The table below lists 12 crystals that contain aluminium with their formation energy and minimum optical phonon frequency, all of them calculated with MACE-MPA-0 in MACE.

| crystal | formation energy (eV/atom) | min. optical phonon at Γ (cm⁻¹) |
|---|---|---|
| AlInO3 (I4/mcm) | -2.252 | -274.3 |
| Al2Ag2SeS3 (C2) | -0.729 | 33.2 |
| Al4In4SbAs7 (Pm) | -0.310 | 40.6 |
| Al3InAg2 (Fmm2) | 0.057 | 49.8 |
| Zr4AlCdC2 (P-6m2) | -0.642 | 56.2 |
| TaAlMoC (P-6m2) | -0.365 | 62.0 |
| Al3CuP2S2 (P-4m2) | -0.697 | 70.0 |
| AlIn6BN8 (P-42m) | -0.148 | 90.0 |
| AlCo2W (P4/mmm) | -0.301 | 126.7 |
| Al2NiCu (P4/mmm) | -0.431 | 133.7 |
| CdAl2O4 (spinel) | -2.576 | 135.4 |
| TaNbAl2O8 (I-4) | -2.946 | 154.7 |

Knowing the formation energy of a crystal here doesn't tell you much about its minimum optical phonon frequency, since the two aren't related in any obvious way. TaNbAl2O8 comes out with the highest minimum optical phonon frequency in the table, 154.7 cm⁻¹, while AlInO3 has the lowest, -274.3 cm⁻¹.

The phonon frequencies here follow a convention worth spelling out: a negative value marks an imaginary frequency, and an imaginary frequency says the structure can't stay stable in this form.